For 13 films with (11-20) faces, minimum direct gap, ionisation energy and electron affinity were calculated with r2SCAN+rVV10 using VASP 6.6.1. The results are given below. Structures used in these calculations had been relaxed with PBE.

```
crystal             crystal structure                    film  minimum direct gap (eV)  ionisation energy (eV)  electron affinity (eV)
MgZrN2(11-20)                    R-3m                   4.8 Å                     0.27                     3.6                     3.4
SnPbSeS(11-20)                    R3m                   6.4 Å                     0.95                     4.5                     4.0
InAlSb2(11-20)                    R3m                  11.4 Å                     0.95                     4.9                     4.1
GaInSb2(11-20)                   P3m1                   9.1 Å                     1.23                     5.0                     3.9
GaAlSb2(11-20)                   P3m1                  11.0 Å                     1.28                     5.1                     3.9
Al3GaSb3As(11-20)                 R3m                  10.8 Å                     1.12                     5.1                     4.3
Ga2SbP(11-20)                       –  8 Å, Sb at the surface                     1.63                     5.2                     3.7
GaAlN2(11-20)                    P3m1                   4.8 Å                     1.86                     5.7                     3.8
Al4InAs2P3(11-20)                 R3m                   8.0 Å                     1.83                     5.8                     4.2
MgZnTe2(11-20)                   P3m1                   8.9 Å                     2.69                     5.9                     3.2
Mg2BeCd2Te5(11-20)                R3m                   4.5 Å                     2.88                     6.0                     3.1
Cd2SeS(11-20)                     R3m                   8.6 Å                     1.86                     6.1                     4.3
CsBiF6(11-20)                     R-3                   8.2 Å                     3.51                    10.1                     6.6
```

The highest ionisation energy in the table belongs to CsBiF6(11-20) (10.1 eV), the lowest to MgZrN2(11-20) (3.6 eV). On the whole, minimum direct gap follows ionisation energy. Entries with a higher ionisation energy mostly show a larger minimum direct gap. Compare Cd2SeS(11-20) (ionisation energy 6.1 eV, minimum direct gap 1.86 eV) with MgZnTe2(11-20) (ionisation energy 5.9 eV, minimum direct gap 2.69 eV). Here the crystal with the higher ionisation energy has the smaller minimum direct gap.